## Maximum gap near the Fermi level and maximum atomic spin moment of point defects in crystals that contain selenium

For 9 point defects in crystals that contain selenium I calculated the maximum gap near the Fermi level and maximum atomic spin moment with PBE, using VASP. The results are in the table below.

```
crystal    crystal structure                                          defect  max. gap near the Fermi level (eV)  max. spin moment of an atom (μB)
MgSeO4                  Cmcm                       V-doped, cell of 36 atoms                                3.03                              0.17
KNaLi2Se2               P4mm  6.25% P, +1% biaxial strain in the (001) plane                                1.65                              0.28
Li8SeS3                Pm-3m             Li-on-Se antisite, cell of 48 atoms                                1.24                              0.04
InBiSe3                    –               Ca-doped, sheet, cell of 35 atoms                                1.18                              0.04
Ga2HgSe4                 I-4                                          10% Ti                                0.97                              0.68
NbCu3Se3S                R3m                    Nb vacancy, cell of 31 atoms                                0.92                              0.12
WSeS                       –        S-on-W antisite, sheet, cell of 36 atoms                                0.87                              0.17
Ga2TeSe                    –      Ga-on-Se antisite, sheet, cell of 36 atoms                                0.71                              0.14
Ge4Te3Se                   –                                 8.33% Sb, sheet                                0.70                              0.08
```

Maximum gap near the Fermi level ranges from 0.70 eV for Ge4Te3Se with 8.33% Sb up to 3.03 eV for V-doped MgSeO4. Knowing the maximum gap near the Fermi level of a crystal here tells you little about its maximum atomic spin moment.